# Crystals that contain zirconium: mean nearest-neighbour distance, formation energy and density

We calculated the mean nearest-neighbour distance, formation energy and density of 18 crystals that contain zirconium with SevenNet-0, using SevenNet. The values are collected below. The column for mean atomic mass is taken from the formula of each crystal rather than calculated.

```
crystal	structure	mean atomic mass (u)	mean nearest-neighbour distance (Å)	formation energy (eV/atom)	density (g/cm³)
ZrHfW4	F-43m	167.5	2.86	-0.275	14.915
ZrHfPt6B	P4mm	161.2	2.48	-0.914	16.967
ZrHf3O8	P2/m	62.9	2.10	-3.510	8.113
ZrHf3O8	P1	62.9	2.09	-3.540	8.871
ZrHf2SnO8	Pmm2	57.9	2.07	-2.982	8.280
ZrCoP2	P4/nmm	53.0	2.44	-0.995	6.086
ZrNbSi4	Amm2	49.4	2.57	-0.582	5.104
BaSr2Zr3O9	P4/mmm	48.7	2.27	-3.238	5.391
ZrHfGe2O8	P-4m2	45.2	1.97	-2.314	6.842
ZrTiSi4	Amm2	41.9	2.55	-0.615	4.425
ZrHfTi2O8	C222	41.1	2.00	-3.250	5.179
Zr2Ti2CrN5	Immm	40.0	2.17	-1.431	6.214
ZrHfSi2O8	Pm	37.8	1.74	-2.970	5.686
Zr2TiNbO8	I-4	37.6	1.96	-3.018	5.485
ZrSiO4	P4/nbm	30.6	1.77	-2.987	5.060
ZrAl2O5	Cmcm	28.1	1.90	-3.094	4.045
ZrSi3O8	P2/m	25.3	1.82	-2.695	4.562
ZrSi3O8	C2/m	25.3	1.82	-2.676	4.583
```

Sorting by density roughly sorts by mean atomic mass too: a higher density mostly goes with a higher mean atomic mass. Zr2Ti2CrN5 and ZrNbSi4 break the pattern. Zr2Ti2CrN5 has the higher density, 6.214 g/cm³ to 5.104 g/cm³, but its mean atomic mass is lower, 40.0 u to 49.4 u.

ZrNbSi4 is less dense than Zr2Ti2CrN5 even though its atoms are heavier. They take up more room, with a volume per atom of 16.1 Å³ against 10.7 Å³. Since density is mean atomic mass divided by volume per atom, this accounts for the difference. Across the table the density ranges from 4.045 g/cm³ for ZrAl2O5 to 16.967 g/cm³ for ZrHfPt6B.